# Lattice parameter a and density of crystals of the CsCl type

We calculate the lattice parameter a and density of 12 crystals of the CsCl type. We use CHGNet 0.3.0 and run the calculations in the chgnet package. The table below shows the results. No calculation gives the mean atomic mass. We take it from the formula.

```
crystal	a (Å)	mean atomic mass (u)	density (g/cm³)
MnAl	2.9551	41.0	5.3
TiCo	2.9816	53.4	6.7
FeNi	2.8459	57.3	8.3
ZnNi	2.8891	62.0	8.5
GaNi	2.9108	64.2	8.6
ZrCu	3.2763	77.4	7.3
NiRu	2.9308	79.9	10.5
LaMg	3.9705	81.6	4.3
LiAu	3.1345	102.0	11.0
CdAg	3.3947	110.1	9.4
TiOs	3.0973	119.0	13.3
HfIn	3.5107	146.7	11.3
```

The lattice parameter a ranges from 2.8459 Å for FeNi to 3.9705 Å for LaMg. As a rule, a larger lattice parameter a comes with a higher mean atomic mass. The rule is a tendency, not a law. An exception is MnAl against ZnNi. Its lattice parameter a is larger (2.9551 Å against 2.8891 Å), yet its mean atomic mass is lower (41.0 u against 62.0 u).